Calculated values of band gap and surface energy are reported here for 9 films that contain indium. They were obtained with GPAW 26.7.0 with local orbitals at the PBE level.

| crystal | crystal structure | film | band gap (eV) | surface energy (J/m²) |
|---|---|---|---|---|
| InAu(110) | P4/mmm | 13.4 Å | 0.00 | 0.415 |
| InP(10-10) | wurtzite | 14.5 Å | 0.90 | 0.549 |
| In2Sb2Te5Se(010) | Cm | 4.3 Å | 1.62 | 0.157 |
| Ga2InSb2As(11-20) | P3m1 | 4.4 Å | 1.24 | 0.326 |
| In2Se3(100) | Imm2 | 4.2 Å | 1.89 | 0.306 |
| InCuSe2(110) | I-42d | 8.3 Å | 0.61 | 0.401 |
| CaAl2InAs(11-20) | P3m1 | 8.8 Å | 0.00 | 0.466 |
| InSb3Te4Se2(010) | Cm | 8.4 Å | 1.05 | 0.258 |
| GaIn2Sb2As(010) | Imm2 | 13.5 Å | 0.00 | 0.407 |

The 4 crystals that contain selenium have a mean band gap of 1.29 eV, compared with 0.43 eV for the remainder. The band gap and the surface energy are inversely correlated in this set: a larger band gap is mostly accompanied by a lower surface energy. A comparison of InP(10-10) and GaIn2Sb2As(010) runs against this tendency. InP(10-10) has the larger band gap of the two (0.90 eV against 0.00 eV), while its surface energy (0.549 J/m²) is higher than that of GaIn2Sb2As(010) (0.407 J/m²).